# Films that contain antimony: minimum direct gap and surface energy

Each row holds one of 10 films that contain antimony. The columns give the minimum direct gap and surface energy, calculated with PBEsol in the unnamed code.

| crystal | crystal structure | film | minimum direct gap (eV) | surface energy (J/m²) |
|---|---|---|---|---|
| KSbO3(10-11) | R-3 | 4.5 Å | 2.6 | 0.58 |
| Al2GaInSbAs3(010) | Cm | 8.3 Å | 1.3 | 0.63 |
| Na3SbSe4(001) | I-43m | 11.1 Å | 1.2 | 0.25 |
| Al4SbP3(11-20) | R3m | 8.0 Å | 1.1 | 0.75 |
| GaBSb2(11-20) | R3m | 4.0 Å | 1.1 | 0.48 |
| AlIn4Sb2P3(010) | R3m | 8.6 Å | 1.0 | 0.54 |
| In5Sb2AsP2(11-20) | R3m | 8.7 Å | 0.9 | 0.45 |
| ScGe2SbTe5(010) | Cm | 8.9 Å | 0.4 | 0.28 |
| CaAgSb(010) | Pnma | 6.8 Å | 0.4 | 0.84 |
| NaCdSb(010) | Pnma | 9.4 Å | 0.3 | 0.42 |

The surface energy varies without a clear pattern when the crystals are compared by minimum direct gap. The 3 crystals that contain aluminium have a mean surface energy of 0.64 J/m². The other crystals have a mean of 0.47 J/m². CaAgSb(010) has the highest surface energy, with 0.84 J/m². Na3SbSe4(001) has the lowest, with 0.25 J/m².